The maximum zone-centre phonon frequency without LO shift, density and volume per atom below were calculated for 7 crystals of space group P4/mmm that contain oxygen with PBE, using CP2K 2026.2.

<table>
<tr><th>crystal</th><th>max. phonon at Γ, no LO shift (cm⁻¹)</th><th>density (g/cm³)</th><th>volume per atom (Å³)</th></tr>
<tr><td>TiPbTeO2</td><td>325</td><td>7.215</td><td>19.09</td></tr>
<tr><td>Ca2CuBiO4</td><td>512</td><td>5.749</td><td>15.04</td></tr>
<tr><td>BaCaHf2O6</td><td>782</td><td>7.373</td><td>14.20</td></tr>
<tr><td>TiPbSeO2</td><td>351</td><td>7.168</td><td>16.96</td></tr>
<tr><td>Ca2TaBiO6</td><td>771</td><td>6.133</td><td>15.33</td></tr>
<tr><td>TiPbSO2</td><td>391</td><td>6.691</td><td>15.84</td></tr>
<tr><td>K2NbSbO6</td><td>726</td><td>4.835</td><td>13.36</td></tr>
</table>

The highest maximum zone-centre phonon frequency without LO shift belongs to BaCaHf2O6 at 782 cm⁻¹, the lowest maximum zone-centre phonon frequency without LO shift to TiPbTeO2 at 325 cm⁻¹. In most cases, a crystal with a higher maximum zone-centre phonon frequency without LO shift has a smaller volume per atom. Not all crystals follow this. BaCaHf2O6 has a higher maximum zone-centre phonon frequency without LO shift than K2NbSbO6 (782 cm⁻¹ against 726 cm⁻¹) but a larger volume per atom (14.20 Å³ against 13.36 Å³). With one element replaced by the next in its group, the maximum zone-centre phonon frequency without LO shift goes down each time: TiPbSO2 391 cm⁻¹, TiPbSeO2 351 cm⁻¹, TiPbTeO2 325 cm⁻¹. Mean maximum zone-centre phonon frequency without LO shift: 356 cm⁻¹ for the 3 crystals that contain lead, 698 cm⁻¹ for the others.